### A table of density of states near the Fermi level and work function for films that contain molybdenum

I calculated the density of states near the Fermi level and work function of 11 films that contain molybdenum with optB88-vdW, using CP2K 2026.2, and the values are collected below. The crystal structures had been relaxed with PBE before these calculations.

| crystal | crystal structure | film | DOS within 0.2 eV of the Fermi level (states/eV per atom) | work function (eV) |
|---|---|---|---|---|
| Ru3Mo2(0001) | – | 11 Å, Mo at the surface | 1.13 | 4.638 |
| Ti3Mo4(110) | C2/m | 8.5 Å | 1.27 | 4.532 |
| MoP(11-20) | WC type | 6.5 Å | 0.79 | 4.800 |
| WMoC(010) | Pna2_1 | 9.1 Å | 0.60 | 4.440 |
| W4Mo(110) | C2/m | 4.2 Å | 1.03 | 4.659 |
| MoSiGe(110) | I4mm | 9.3 Å | 0.56 | 4.410 |
| TaMoN(100) | P4/nmm | 7.7 Å | 0.69 | 4.263 |
| WMoSi4(100) | C2/m | 15.7 Å | 0.29 | 4.699 |
| TaMoN2(10-10) | P-3m1 | 10.0 Å | 0.41 | 4.475 |
| MoSiC2(11-20) | P6_3mc | 7.8 Å | 0.34 | 4.854 |
| WMoN2(100) | Imm2 | 7.2 Å | 0.65 | 4.797 |

Of all entries, Ti3Mo4(110) shows the highest density of states near the Fermi level, at 1.27 states/eV per atom, while the lowest density of states near the Fermi level belongs to WMoSi4(100), at 0.29 states/eV per atom. In this table I see no clear relation between the density of states near the Fermi level and the work function. The mean density of states near the Fermi level is 0.40 states/eV per atom for the 3 crystals that contain silicon and 0.82 states/eV per atom for the remaining ones.